In this section we turn to 6 crystals of four elements, whose degree of spin polarisation near the Fermi level, mean nearest-neighbour distance and net spin moment per atom were calculated with PBEsol using Quantum ESPRESSO and are set out in the table below.

```
crystal	degree of spin polarisation (%)	mean nearest-neighbour distance (Å)	net moment per atom (μB)
Sr2FeMoO6 (Fm-3m)	98.11	2.103	0.4
AlRuBi2O6 (R-3)	88.37	2.020	0.1
Mn2PdSe2S (P3m1)	59.49	2.503	1.3
La2ZrCoO6 (P4/mmm)	21.48	2.083	0.0
Fe3Co3Pb2C2 (Pmmm)	14.96	2.087	0.6
MnNiAgGe (F-43m)	1.11	2.621	1.0
```

The net spin moment per atom and the mean nearest-neighbour distance tend to go together: where the net spin moment per atom is larger, the mean nearest-neighbour distance is mostly larger as well. The tendency does not hold everywhere. Compared with La2ZrCoO6, AlRuBi2O6 has the larger net spin moment per atom (0.1 μB against 0.0 μB) but a mean nearest-neighbour distance that is smaller, 2.020 Å against 2.083 Å. The largest mean nearest-neighbour distance in the table belongs to MnNiAgGe and the smallest to AlRuBi2O6, the two values being 2.621 Å and 2.020 Å.